For 8 crystals that contain tellurium, the effective electron mass and effective hole mass were calculated with rSCAN, using GPAW 26.7.0. The results are collected in the table that follows. Before these calculations, the structures were relaxed with a different method, PBEsol. Unlike the other columns, the mean atomic mass was not calculated but derived from each formula.

| crystal | structure | electron mass (mₑ) | hole mass (mₑ) | mean atomic mass (u) |
|---|---|---|---|---|
| Zr2Hf2TeSe3S4 | P1 | 1.1 | 1.84 | 86 |
| GaInTeS | Pmn2_1 | 0.3 | 0.36 | 86 |
| ZrHfTeSeS2 | C2 | 1.2 | 1.43 | 90 |
| ZnCdTe2 | P-4m2 | 0.1 | 0.22 | 108 |
| Zn4Te3S | P-43m | 0.3 | 0.25 | 85 |
| Be4Te3Se | P-4m2 | 0.4 | 0.31 | 62 |
| Sr4TeSe3 | Pm-3m | 0.4 | 0.42 | 89 |
| MgCdTe2 | P-4m2 | 0.2 | 0.33 | 98 |

Broadly speaking, effective electron mass and effective hole mass increase together in this table. One departure from the rule concerns Be4Te3Se and GaInTeS. Although Be4Te3Se has the larger effective electron mass (0.4 mₑ, compared with 0.3 mₑ), its effective hole mass of 0.31 mₑ is smaller than the 0.36 mₑ of GaInTeS. The effective electron mass ranges from 0.1 mₑ for ZnCdTe2 to 1.2 mₑ for ZrHfTeSeS2. A mean effective electron mass of 0.8 mₑ is found for the 4 entries that contain selenium, compared with 0.2 mₑ for the rest.